### Exercise: band gap on the k-point mesh and net spin moment per atom outside the frozen 4f shells of crystals of space group P2_1/c

Below are 10 crystals of space group P2_1/c. Their band gap on the k-point mesh and net spin moment per atom outside the frozen 4f shells were computed at the r2SCAN level with VASP 6.6.1. All crystal structures had been optimized with PBE+U before the calculations. Zero stands for any gap under 0.1 eV.

| crystal | gap on the k-point mesh (eV) | net moment per atom, without frozen 4f (μB) |
|---|---|---|
| Tb2AlFeO6 | 1.88 | 0.000 |
| Ho2NiRuO6 | 0.31 | 0.000 |
| Nd2NiPtO6 | 1.66 | 0.200 |
| Dy2CoPtO6 | 1.36 | 0.300 |
| Sm2MnRhO6 | 0.40 | 0.400 |
| Pr2MnRhO6 | 0.31 | 0.400 |
| Pr2MnNiO6 | 1.70 | 0.500 |
| Ho2MnNiO6 | 1.81 | 0.500 |
| Sm2MnCoO6 | 1.05 | 0.600 |
| Tb2MnCrO6 | 0.50 | 0.702 |

We look for a trend between the net spin moment per atom outside the frozen 4f shells and the band gap on the k-point mesh. This table shows none.